Crystals that contain arsenic compared by density and density of states near the Fermi level

Calculated values of density and density of states near the Fermi level are tabulated for 8 crystals that contain arsenic. The method is PBEsol and the unnamed program. The mean atomic mass needs no calculation beyond the formula itself.

| crystal | structure | density (g/cm³) | DOS within 0.2 eV of the Fermi level (states/eV per atom) | mean atomic mass (u) |
|---|---|---|---|---|
| AlB3As3N | P3m1 | 4.620 | 0.3 | 37.3 |
| BaAg2As2 | I4/mmm | 7.409 | 0.4 | 100.6 |
| Sr2Ti2As2OF2 | I4/mmm | 5.084 | 0.4 | 52.8 |
| AlAs | rock salt | 4.691 | 0.4 | 51.0 |
| NiAs | zinc blende | 6.263 | 0.8 | 66.8 |
| BaPd2As2 | I4/mmm | 8.065 | 0.4 | 100.0 |
| Mg3Pd3As4 | P-43m | 5.511 | 0.5 | 69.2 |
| AlInSbAs3 | Imm2 | 4.833 | 0.3 | 81.4 |

Crystals with a higher mean atomic mass mostly have a higher density as well. Compare AlInSbAs3 with NiAs: the mean atomic mass is 81.4 u and 66.8 u respectively, so AlInSbAs3 has the higher mean atomic mass, yet its density is lower (4.833 g/cm³ against 6.263 g/cm³). The volume per atom of AlInSbAs3 is 27.96 Å³, compared with 17.71 Å³ for NiAs. This larger volume outweighs its heavier atoms, so AlInSbAs3 is the less dense. For the 3 crystals that contain aluminium, the mean density is 4.715 g/cm³. The remaining crystals give 6.466 g/cm³. The extremes of density are BaPd2As2 with 8.065 g/cm³ and AlB3As3N with 4.620 g/cm³.